**Calculated net spin moment per atom, density of states near the Fermi level and degree of spin polarisation near the Fermi level of crystals that contain gallium**

The table lists net spin moment per atom, density of states near the Fermi level and degree of spin polarisation near the Fermi level for 6 crystals that contain gallium, calculated with PBE in Quantum ESPRESSO. The mean atomic mass is not a calculated result. It follows from the chemical formula.

<table>
<tr><th>crystal</th><th>structure</th><th>mean atomic mass (u)</th><th>net moment per atom (μB)</th><th>DOS within 0.2 eV of the Fermi level (states/eV per atom)</th><th>degree of spin polarisation (%)</th></tr>
<tr><td>Ga2Fe3Co3Ir2</td><td>P4mm</td><td>86.8</td><td>1.42</td><td>0.5</td><td>30</td></tr>
<tr><td>GaNi3</td><td>Cu3Au type</td><td>61.5</td><td>0.20</td><td>0.9</td><td>49</td></tr>
<tr><td>Ga2Fe3Co3Ni2</td><td>P4mm</td><td>60.1</td><td>1.34</td><td>0.7</td><td>45</td></tr>
<tr><td>Ga2Fe3Co3C</td><td>P4mm</td><td>55.1</td><td>0.81</td><td>0.7</td><td>64</td></tr>
<tr><td>Cr3GaP</td><td>Pm-3m</td><td>51.3</td><td>1.57</td><td>0.7</td><td>20</td></tr>
<tr><td>Mn6Ga2CN</td><td>P4/mmm</td><td>49.5</td><td>0.73</td><td>0.8</td><td>34</td></tr>
</table>

- Of all entries, GaNi3 has the highest density of states near the Fermi level, 0.9 states/eV per atom, and Ga2Fe3Co3Ir2 the lowest density of states near the Fermi level, 0.5 states/eV per atom.
- Where the net spin moment per atom is larger, the density of states near the Fermi level is mostly lower.
- Against the trend, Cr3GaP, although its net spin moment per atom (1.57 μB) is larger than that of Ga2Fe3Co3Ir2 (1.42 μB), has a density of states near the Fermi level of 0.7 states/eV per atom, which is higher than the 0.5 states/eV per atom of Ga2Fe3Co3Ir2.